Crystals of space group Pm that contain sulfur: band gap and volume per atom

The table lists band gap and volume per atom for 16 crystals of space group Pm that contain sulfur, calculated with PBE in SIESTA.

```
crystal       band gap (eV)  volume per atom (Å³)
Nb2Mo2Se3S3            0.00                18.996
Hg4SeS3                0.00                26.947
CdGeS2                 0.00                20.869
Nb2Mo2SeS5             0.00                17.815
TaNbS5                 0.00                24.528
Mg2Hg2TeSe2S           0.19                29.522
Mn3HgSeS3              0.34                23.846
HgPb3SeS3              0.52                32.196
Cd3HgSeS3              0.58                26.735
Zn8Te5Se2S             0.58                27.470
Zn3GeTeSe2S            0.83                24.999
ZnCdSeS                0.93                25.071
Zn4SeS3                1.93                20.803
Li4Cd2GeSnS8           2.01                22.880
Sr2SeSO6               3.47                15.433
SrPbS2O6               3.66                15.142
```

Of all entries, HgPb3SeS3 reaches the largest volume per atom, 32.196 Å³, while SrPbS2O6 has the smallest volume per atom, 15.142 Å³. No pattern connecting volume per atom and band gap emerges from this table. Mean volume per atom: 27.849 Å³ for the 5 crystals that contain mercury, 21.273 Å³ for the remaining ones. With almost equal volumes per atom, 20.869 Å³ for CdGeS2 and 20.803 Å³ for Zn4SeS3, the two crystals still differ clearly in band gap: 0.00 eV against 1.93 eV.

As a rule, PBE underestimates band gaps compared with measurement.